**Films with (100) faces and their density of states near the Fermi level and surface energy**

Below you'll find 14 films with (100) faces with their density of states near the Fermi level and surface energy. These are calculated values. The method was PBE, run in FLEUR.

<table>
<tr><th>crystal</th><th>crystal structure</th><th>film</th><th>DOS within 0.2 eV of the Fermi level (states/eV per atom)</th><th>surface energy (J/m²)</th></tr>
<tr><td>TiNb(100)</td><td>Cmmm</td><td>6.5 Å</td><td>1.442</td><td>2.0</td></tr>
<tr><td>TiMo(100)</td><td>Cmmm</td><td>7.9 Å</td><td>1.283</td><td>2.4</td></tr>
<tr><td>WMoSi4(100)</td><td>C2/m</td><td>3.9 Å</td><td>1.123</td><td>2.3</td></tr>
<tr><td>TiCu(100)</td><td>P4/nmm</td><td>6.3 Å</td><td>1.098</td><td>2.0</td></tr>
<tr><td>Nb3Mo4(100)</td><td>C2/m</td><td>10.1 Å</td><td>1.032</td><td>3.1</td></tr>
<tr><td>WMo(100)</td><td>Cmmm</td><td>11.1 Å</td><td>0.910</td><td>3.6</td></tr>
<tr><td>TiGa3(100)</td><td>I4/mmm</td><td>3.8 Å</td><td>0.868</td><td>1.4</td></tr>
<tr><td>FeRh2Sb(100)</td><td>I4/mmm</td><td>8.1 Å</td><td>0.814</td><td>1.5</td></tr>
<tr><td>TiAu3(100)</td><td>I4/mmm</td><td>8.5 Å</td><td>0.744</td><td>1.2</td></tr>
<tr><td>TiAl2(100)</td><td>Cmmm</td><td>9.8 Å</td><td>0.679</td><td>1.7</td></tr>
<tr><td>PtGe(100)</td><td>Pnma</td><td>8.7 Å</td><td>0.450</td><td>1.3</td></tr>
<tr><td>Cu6Pt(100)</td><td>C2/m</td><td>8.6 Å</td><td>0.374</td><td>1.4</td></tr>
<tr><td>Ag3Pd(100)</td><td>Pnnm</td><td>7.5 Å</td><td>0.348</td><td>0.9</td></tr>
<tr><td>AlAg(100)</td><td>P2/m</td><td>13.5 Å</td><td>0.339</td><td>0.9</td></tr>
</table>

The mean surface energy is 2.9 J/m² for the 4 crystals that contain molybdenum. It is 1.4 J/m² for all others. Crystals with a higher surface energy mostly have a higher density of states near the Fermi level as well. It is a tendency, not a strict rule. WMo(100) is one case that doesn't fit. Its surface energy of 3.6 J/m² is higher than the 2.0 J/m² of TiNb(100). Its density of states near the Fermi level of 0.910 states/eV per atom is lower than the 1.442 states/eV per atom of TiNb(100).